The following table contains calculated values of Young's modulus and elastic constant C11 for 11 crystals that contain lithium. The calculations were carried out in GPAW 26.7.0 with PBEsol. No calculation is needed for the mean atomic mass, since it follows from the formula of each crystal.

```
crystal       structure  Young's modulus (GPa)  mean atomic mass (u)  C11 (GPa)
LiGa3        Cu3Au type                   61.2                    54       91.9
SrLi2GeS4         I-42m                   61.9                    38       88.4
Li2S       antifluorite                   78.5                    15       85.0
Li3Hg             Fm-3m                   27.2                    55       31.1
Li2CdAg           F-43m                   36.7                    59       52.9
LiCdBi     half-Heusler                   46.8                   109       55.1
LiGaSe2           I-42d                   43.2                    59       54.6
NaLiS2         P6_3/mmc                   25.2                    24       58.6
Li2Zn            P6/mmm                   49.0                    26       66.3
LiHgAs     half-Heusler                   67.3                    94       79.8
Li2InCu           F-43m                   72.2                    48       71.3
```

For LiGa3, the elastic constant C11 is highest in the table, at 91.9 GPa. For Li3Hg, it is lowest, at 31.1 GPa. As a rule, crystals with a higher elastic constant C11 are seen to have a higher Young's modulus as well, although there are exceptions. The trend does not hold everywhere. Compared with Li2InCu, LiGa3 has a higher elastic constant C11 (91.9 GPa against 71.3 GPa), but its Young's modulus is lower (61.2 GPa against 72.2 GPa).